Results for crystals of three elements: formation energy and volume per atom

Here we have 12 crystals of three elements. Their formation energy and volume per atom were computed with SevenNet-l3i5, using SevenNet. The mean atomic mass in the table is not a calculated result: it follows directly from the chemical formula.

| crystal | mean atomic mass (u) | formation energy (eV/atom) | volume per atom (Å³) |
|---|---|---|---|
| MgZn2O3 (P-3m1) | 33.84 | −1.7675 | 10.0 |
| HfTi3N4 (P4/mmm) | 47.26 | −1.7543 | 10.2 |
| WSiC2 (P6_3mc) | 58.99 | 0.2223 | 11.5 |
| Ti6Si2B (P-62m) | 39.35 | −0.6900 | 14.7 |
| Au2C3I (R-3m) | 92.81 | 1.7002 | 15.5 |
| InPt5P (P4/mmm) | 160.17 | −0.4500 | 16.2 |
| YAg2P2 (I4/mmm) | 73.32 | −0.4518 | 19.0 |
| BaNi2As2 (C2/m) | 80.91 | −0.6991 | 20.6 |
| AlCuSe2 (I-42d) | 62.12 | −0.6368 | 22.2 |
| ZnGeAs2 (I-42d) | 71.96 | −0.1697 | 23.6 |
| Mg6Se5S (R3) | 47.73 | −1.2765 | 26.3 |
| In2SbAs (P-6m2) | 106.58 | 0.0249 | 26.9 |

The highest formation energy in the table belongs to Au2C3I (1.7002 eV/atom), the lowest to MgZn2O3 (−1.7675 eV/atom). If you compare crystals two at a time, the one with the higher formation energy mostly also has the higher mean atomic mass. The tendency does not hold for WSiC2 and BaNi2As2. The formation energy is 0.2223 eV/atom for WSiC2 and −0.6991 eV/atom for BaNi2As2, while the mean atomic mass is 58.99 u and 80.91 u respectively, so the mean atomic mass of WSiC2 is lower. Mg6Se5S and Ti6Si2B form one more exception. Although Ti6Si2B has the higher formation energy (−0.6900 eV/atom, compared with −1.2765 eV/atom for Mg6Se5S), the mean atomic mass of Ti6Si2B is lower, at 39.35 u against 47.73 u. Although InPt5P and YAg2P2 share nearly the same formation energy, −0.4500 eV/atom and −0.4518 eV/atom, their mean atomic masses of 160.17 u and 73.32 u are clearly different.